For 10 crystals of space group R3, we calculated the minimum direct gaps with PBEsol in SIESTA, and the results are listed in the table. The crystal structures were relaxed beforehand with a different method, PBE. Do not confuse the mean atomic mass with the calculated values. It is taken from the formula.

```
crystal	mean atomic mass (u)	minimum direct gap (eV)
Sc2AlInO6	33	3.75
ScIn3O6	49	1.99
AlB5N6	14	5.53
Ga5InN6	46	1.22
Sc2AlGaO6	28	4.34
YAlO3	33	4.15
Li2ZrMoO6	30	2.65
LiTa2AgO6	57	2.29
MgZnSiGeO6	29	3.41
ScAl2BiO6	40	2.81
```

- As a rule, the crystals with a higher mean atomic mass have a smaller minimum direct gap, though the rule is not strict.
- YAlO3 and MgZnSiGeO6 run against this: YAlO3 has the higher mean atomic mass (33 u against 29 u), yet its minimum direct gap is larger (4.15 eV against 3.41 eV).
- The minimum direct gap runs from 1.22 eV for Ga5InN6 up to 5.53 eV for AlB5N6.
- Among the crystals that contain aluminium, of which there are 5, the minimum direct gap averages 4.12 eV. The rest of the table averages 2.31 eV.